The table lists electron affinity and minimum direct gap for 10 films that contain bismuth. All values were calculated with LAK in VASP. These calculations used structures already relaxed with r2SCAN.

```
crystal            crystal structure    film  electron affinity (eV)  minimum direct gap (eV)
BiSI(010)                       Pnma   4.2 Å                    3.93                     2.73
MgBi2O6(100)                P4_2/mnm   4.9 Å                    7.04                     1.18
Al3GaBiAs3(11-20)                R3m  10.3 Å                    4.02                     1.18
Al2InBi2As(010)                   Cm   8.9 Å                    3.57                     1.09
KBiS2(11-20)                    R-3m   6.1 Å                    3.35                     1.02
Ge2BiSbTe5(010)                   Cm  12.1 Å                    3.86                     0.73
InBiTe2(11-20)                  R-3m   9.0 Å                    3.76                     0.53
Ca2AuBi(110)                 Heusler   5.3 Å                    3.09                     0.51
KMgBi(100)                    P4/nmm  12.2 Å                    3.04                     0.50
TiCoBi(110)             half-Heusler   8.4 Å                    3.85                     0.44
```

MgBi2O6(100) has the largest electron affinity in the table, 7.04 eV. KMgBi(100) has the smallest, 3.04 eV. Sorting by minimum direct gap brings out a trend. A larger minimum direct gap generally means a larger electron affinity. Against the trend, KBiS2(11-20) has a larger minimum direct gap than TiCoBi(110), 1.02 eV against 0.44 eV, and an electron affinity that is smaller, 3.35 eV against 3.85 eV.